## Distance to the site's neighbours and change in volume per atom of point defects in crystals that contain aluminium

Here are 9 point defects in crystals that contain aluminium with their distance to the site's neighbours and change in volume per atom. The values were calculated with PET-OMat-S, using UPET.

\begin{tabular}{lrrrr}
\hline
crystal & crystal structure & defect & mean distance to neighbours (Å) & change in volume (\%) \\
\hline
Al4CoAg & R-3m & Ga-doped, cell of 24 atoms & 2.629 & 2.3 \\
GaAlSb2 & I-42d & Hg-doped, cell of 40 atoms & 2.799 & 0.7 \\
Al2GaP3 & P3m1 & 25\% Ge & 2.388 & -0.1 \\
GaAlN2 & P3m1 & 25\% Mn, +2\% biaxial strain in the (0001) plane & 1.971 & 0.6 \\
TiNbAlC & P-3m1 & Sc-doped, cell of 32 atoms & 2.236 & 0.8 \\
Al2SbAs & R3m & Zn-doped, cell of 28 atoms & 2.583 & -0.1 \\
Al2CuO4 & spinel & Sb-doped, cell of 28 atoms & 2.099 & 4.4 \\
ZrAl3 & I4/mmm & 8.33\% Hg & 2.959 & 2.5 \\
Al3GaSb4 & R3m & Hg-doped, cell of 32 atoms & 2.784 & 1.0 \\
\hline
\end{tabular}

In this table the change in volume per atom and the distance to the site's neighbours show no clear relation to each other. Of the crystals in the table, ZrAl3 with 8.33% Hg has the largest distance to the site's neighbours (2.959 Å) and GaAlN2 with 25% Mn the smallest distance to the site's neighbours (1.971 Å).